Using GPAW 26.7.0 with PBE+D3(BJ), I obtained the mean nearest-neighbour distance, energy above the bulk and net spin moment per atom of 10 sheets that contain tellurium, listed in the table below.

| crystal | form | mean nearest-neighbour distance (Å) | energy above the bulk (J/m²) | net moment per atom (μB) |
|---|---|---|---|---|
| Fe2TeSe | single layer | 2.44 | 0.556 | 0.930 |
| CrSiTe3 | single layer | 2.52 | 0.432 | 0.600 |
| CrGeTe3 | single layer | 2.59 | 0.439 | 0.600 |
| Cr2SiGeTe6 | 2 layers | 2.55 | 0.450 | 0.600 |
| CrMoGe2Te6 | single layer | 2.60 | 0.483 | 0.595 |
| TaVTe4 | 2 layers | 2.72 | 0.625 | 0.237 |
| VTe2 | 3 layers | 2.67 | 0.659 | 0.227 |
| CeTe3 | single layer | 3.15 | 0.531 | 0.191 |
| ScVTe10 | single layer | 2.82 | 0.381 | 0.065 |
| LaCeTe6 | single layer | 3.16 | 0.527 | 0.053 |

The smallest net spin moment per atom in this set is that of LaCeTe6 (0.053 μB), and the largest is that of Fe2TeSe (0.930 μB). There is a general tendency for the net spin moment per atom to be smaller when the mean nearest-neighbour distance is larger. For TaVTe4 and VTe2, the trend is reversed: TaVTe4 has the larger mean nearest-neighbour distance of the two (2.72 Å and 2.67 Å), but the net spin moment per atom of TaVTe4 (0.237 μB) is larger than that of VTe2 (0.227 μB).